## Table of mean nearest-neighbour distance, density, minimum optical phonon frequency and maximum zone-centre phonon frequency without LO shift: crystals that contain arsenic

Below are mean nearest-neighbour distance, density, minimum optical phonon frequency and maximum zone-centre phonon frequency without LO shift of 10 crystals that contain arsenic, all computed with PBE+D3(BJ) in VASP 6.6.1.

| crystal | structure | mean nearest-neighbour distance (Å) | density (g/cm³) | min. optical phonon at Γ (cm⁻¹) | max. phonon at Γ, no LO shift (cm⁻¹) |
|---|---|---|---|---|---|
| SiPbAs2 | R3m | 2.46 | 5.64 | 29.98 | 438.1 |
| AlAs | NiAs type | 2.61 | 4.74 | 163.50 | 395.5 |
| GaAlAs2 | P-4m2 | 2.46 | 4.48 | 82.56 | 371.3 |
| SbAsP2 | P1 | 2.43 | 5.05 | 88.14 | 336.8 |
| CaZnAsI | P3m1 | 2.69 | 4.07 | -28.29 | 272.6 |
| Zn2AsI | R3m | 2.48 | 5.13 | 37.71 | 261.5 |
| ZrAsBr | P3m1 | 2.69 | 5.36 | 94.46 | 259.9 |
| ZnHgAsI | P3m1 | 2.61 | 6.63 | 16.78 | 232.6 |
| RhAsI | P3m1 | 2.55 | 7.69 | 100.74 | 226.1 |
| HfAsI | P3m1 | 2.73 | 7.72 | 77.02 | 214.3 |

Density ranges from 4.07 g/cm³ for CaZnAsI to 7.72 g/cm³ for HfAsI. The density is mostly lower where the maximum zone-centre phonon frequency without LO shift is higher.

Against this tendency, the maximum zone-centre phonon frequency without LO shift of SiPbAs2 exceeds that of CaZnAsI (438.1 cm⁻¹ against 272.6 cm⁻¹), while its density is higher: 5.64 g/cm³ against 4.07 g/cm³. Mean density: 6.25 g/cm³ for the 5 crystals that contain iodine, 5.05 g/cm³ for the rest.

Imaginary frequencies are listed as negative values. Where one appears, the structure is not stable in this form.